### Crystals of space group Pnna, calculated band gap, lattice parameter a and lattice parameter b

This section collects band gap, lattice parameter a and lattice parameter b for 6 crystals of space group Pnna. All values are my own r2SCAN results from the unnamed code.

```
crystal  band gap (eV)   a (Å)   b (Å)
GaCl2              4.2  7.2198   9.604
SbAsO4             2.9  5.3908  11.682
TaAsO4             3.3  5.4538  11.712
NbBiO4             3.5  5.7081  11.725
NbAsO4             2.8  5.4629  11.743
NbSbO4             2.8  5.5845  11.889
```

At the top end of lattice parameter b is NbSbO4 with 11.889 Å. At the bottom end is GaCl2 with 9.604 Å. Where the band gap is larger, the lattice parameter b tends to be smaller. NbBiO4 and SbAsO4 go against this: NbBiO4 has the larger band gap of the two (3.5 eV against 2.9 eV), yet its lattice parameter b is larger (11.725 Å against 11.682 Å). Replacing one element by the next in its group does not shift the lattice parameter b consistently (NbAsO4 11.743 Å, NbSbO4 11.889 Å, NbBiO4 11.725 Å). Mean lattice parameter b: 11.786 Å for the 3 crystals that contain niobium, 10.999 Å for the rest.